Densities of states near the Fermi level computed for crystals of space group Amm2

This table contains calculated values of the densities of states near the Fermi level for 8 crystals of space group Amm2. The calculations were made with SCAN in VASP. The crystal structures were relaxed with PBE before these calculations. Values of the mean atomic mass derive from the formula rather than from the calculations.

| crystal | mean atomic mass (u) | DOS within 0.2 eV of the Fermi level (states/eV per atom) |
|---|---|---|
| InAu2 | 169.59 | 0.262 |
| InAg2 | 110.19 | 0.287 |
| ZrHf3N2 | 109.12 | 0.419 |
| Ta2Au2P3Cl3 | 95.51 | 0.358 |
| Ga4Sb3N | 82.27 | 0.286 |
| Ta2Ag2P3Cl3 | 77.69 | 0.464 |
| HfVSi4 | 56.96 | 0.551 |
| TiMoSi4 | 42.69 | 0.518 |

The density of states near the Fermi level ranges from 0.262 states/eV per atom for InAu2 to 0.551 states/eV per atom for HfVSi4. Crystals with a higher density of states near the Fermi level tend to have a lower mean atomic mass. This does not hold for ZrHf3N2 and Ga4Sb3N. The density of states near the Fermi level of ZrHf3N2 is higher, 0.419 states/eV per atom against 0.286 states/eV per atom, while its mean atomic mass is higher, 109.12 u against 82.27 u.